Calculated mean nearest-neighbour distances are given here for 15 crystals of space group Pm-3m. The method is PET-OMat-S, and the program is UPET. The mean atomic mass is taken from the formula, not from the calculations.

| crystal | mean atomic mass (u) | mean nearest-neighbour distance (Å) |
|---|---|---|
| ZnMo3N | 73.4 | 2.2172 |
| Hf3NbC4 | 84.6 | 2.3032 |
| Si | 28.1 | 2.5269 |
| Ho3YN4 | 80.0 | 2.4413 |
| Na3SI | 45.6 | 2.8837 |
| Li3VTe4 | 72.8 | 2.9873 |
| ZrRu3C | 81.3 | 2.2146 |
| Sc3GaC | 43.3 | 2.4278 |
| La3AlB | 90.9 | 2.8618 |
| Sr4SeS3 | 65.7 | 3.0638 |
| Ba3AsN | 100.2 | 2.9705 |
| Zr3AlN | 62.9 | 2.4133 |
| MnPd2Sb | 97.4 | 2.7375 |
| ScHf3N4 | 79.6 | 2.2627 |
| Na4Li8HgPb3 | 60.6 | 2.9900 |

The mean atomic mass does not follow the mean nearest-neighbour distance in any clear way here. Compare Ba3AsN and Na4Li8HgPb3. Their mean nearest-neighbour distance is almost equal: 2.9705 Å and 2.9900 Å. Their mean atomic mass is not: 100.2 u and 60.6 u.